Here are 10 crystals that contain selenium. The columns show maximum zone-centre phonon frequency without LO shift and elastic constant C11. These are calculated values. The method is SevenNet-0, and the program is SevenNet 0.13.0.

```
crystal     structure  max. phonon at Γ, no LO shift (cm⁻¹)  C11 (GPa)
Na2Li2TeSe        R3m                                247.86         32
LaYTi2Se6       Fm-3m                                262.54        106
AlGaCu2Se4      P-3m1                                344.03         75
Sn2PbTe2Se       P3m1                                152.17         57
Al2GeSe         I-42d                                305.28         67
Zn2TeSe        P4/mmm                                142.38        100
Sr6SeCN2       P4/mmm                                417.67         88
CuBiSe2           R3m                                169.11         44
MnInAsSe          R3m                                199.97         74
Na2SeO           P31m                                594.13         28
```

Na2SeO has the highest maximum zone-centre phonon frequency without LO shift in the table, at 594.13 cm⁻¹. Zn2TeSe has the lowest, at 142.38 cm⁻¹. There is no clear trend between the maximum zone-centre phonon frequency without LO shift and the elastic constant C11. High and low values are mixed. Consider the crystals that contain tellurium. There are 3 of them. On average their maximum zone-centre phonon frequency without LO shift is 180.80 cm⁻¹, against 327.53 cm⁻¹ for the others.